For 11 molybdenum vacancies, the outward shift of the neighbours and maximum shift of a host atom were calculated with PBE+D3(BJ) using VASP, and the results are collected in the following table.

```
crystal    crystal structure                                                                defect  mean outward shift of neighbours (Å)  max. shift of a host atom (Å)
WMo3Se4S4                 Pm                            Mo vacancy (site 3 of 3), cell of 23 atoms                                 −0.03                          0.510
Mo4Se3S5                  Cm                            Mo vacancy (site 1 of 4), cell of 23 atoms                                  0.03                          0.489
NbMo3SeS7               P3m1                            Mo vacancy (site 1 of 3), cell of 35 atoms                                 −0.03                          0.180
WMoSeS3                 P3m1                            Mo vacancy (next to 6 S), cell of 35 atoms                                  0.06                          0.118
Mo2Se3S                 P3m1                           Mo vacancy (next to 6 Se), cell of 23 atoms                                 −0.08                          0.090
WMo3Se2S6              P-6m2                            Mo vacancy (site 2 of 2), cell of 35 atoms                                  0.05                          0.076
TaMoTe2S2              P-6m2                                          Mo vacancy, cell of 23 atoms                                  0.04                          0.067
WMoSe4                  Pmma                                          Mo vacancy, cell of 23 atoms                                 −0.05                          0.058
WMo3S8                  Imm2                            Mo vacancy (site 2 of 2), cell of 23 atoms                                 −0.01                          0.051
WMoS4                    R3m                                          Mo vacancy, cell of 23 atoms                                 −0.02                          0.039
MoS2                P6_3/mmc  Mo vacancy, +1% biaxial strain in the (0001) plane, cell of 23 atoms                                  0.00                          0.037
```

No clear relation between the outward shift of the neighbours and the maximum shift of a host atom is apparent in this table. At 0.06 Å, the outward shift of the neighbours of the Mo vacancy in WMoSeS3 is largest among these crystals, and at −0.08 Å, that of the Mo vacancy in Mo2Se3S is smallest.